### Point defects in crystals that contain selenium: calculated maximum gap near the Fermi level and distance to the site's neighbours

For 12 point defects in crystals that contain selenium, the maximum gap near the Fermi level and distance to the site's neighbours were calculated with rev-vdW-DF2 using Quantum ESPRESSO and are given below.

| crystal | crystal structure | defect | max. gap near the Fermi level (eV) | mean distance to neighbours (Å) |
|---|---|---|---|---|
| Mo2SeS3 | P-6m2 | Sb-doped, cell of 36 atoms | 0.433 | 2.80 |
| W2Te3Se | P3m1 | 12.5% Ta | 0.469 | 2.69 |
| Mo4Se7S | Pm | Cl-doped, cell of 24 atoms | 0.597 | 2.53 |
| WMoTeSe3 | P3m1 | Cr-doped, cell of 24 atoms | 0.384 | 2.48 |
| WMoTe2Se2 | P3m1 | Nb-doped, cell of 24 atoms | 0.231 | 2.67 |
| Ge8Se7S | Pm | 7.14% Br | 0.588 | 2.91 |
| Mo2TeSe2S | P3m1 | 12.5% Cl | 0.345 | 2.54 |
| W2TeSe3 | P3m1 | 16.7% Sb | 0.804 | 2.80 |
| CrWSe4 | P-6m2 | Te-doped, cell of 24 atoms | 0.274 | 2.72 |
| Mo2TeSeS2 | P3m1 | Bi-doped, cell of 24 atoms | 0.325 | 2.86 |
| Hf3SeS5 | P3m1 | Zr-doped, cell of 36 atoms | 0.508 | 2.62 |
| Ge2SeS | Pmn2_1 | 12.5% Li | 0.337 | 2.68 |

Among these crystals, the maximum gap near the Fermi level is largest for W2TeSe3 with 16.7% Sb, at 0.804 eV, and smallest for Nb-doped WMoTe2Se2, at 0.231 eV. No clear link between the distance to the site's neighbours and the maximum gap near the Fermi level is apparent in these data. Although the distance to the site's neighbours of Cl-doped Mo4Se7S (2.53 Å) is close to that of Mo2TeSe2S with 12.5% Cl (2.54 Å), their maximum gap near the Fermi level differs clearly: 0.597 eV against 0.345 eV.